The change in volume per atom and substitution energy of 11 point defects in crystals that contain sulfur fill the table below. None of these numbers is measured. The unnamed code computes them all with rVV10.

| crystal | crystal structure | defect | change in volume (%) | substitution energy (eV) |
|---|---|---|---|---|
| MoS2 | P6_3/mmc | Pd-doped, cell of 54 atoms | 0.82 | 4.6 |
| Zr2Hf3Se7S3 | P3m1 | Br-doped, cell of 45 atoms | 0.52 | 0.4 |
| WMo3Te4S4 | P3m1 | Cl-doped, cell of 48 atoms | 0.50 | 0.7 |
| HfS3 | P2_1/m | Ge-doped, cell of 32 atoms | 0.47 | 4.3 |
| In2SeS | R3m | P-doped, cell of 32 atoms | -0.06 | 1.7 |
| TaS2 | R3m | P-doped, cell of 24 atoms | -0.35 | 1.9 |
| SiS2 | CdI2 type | C-doped, cell of 72 atoms | -0.47 | 4.1 |
| Sb2S3 | Pnma | Pt-doped, cell of 40 atoms | -1.33 | 1.0 |
| SnS2 | CdI2 type | Au-doped, cell of 27 atoms | -1.75 | 1.9 |
| ZrS2 | CdI2 type | C-doped, cell of 27 atoms | -1.76 | 5.4 |
| ZrTiS4 | P-3m1 | Nb-doped, cell of 24 atoms | -2.16 | 1.6 |

We find no obvious pattern linking the substitution energy to the change in volume per atom across the table. Pd-doped MoS2 has the largest change in volume per atom in the table, 0.82 %, while Nb-doped ZrTiS4 has the smallest, -2.16 %.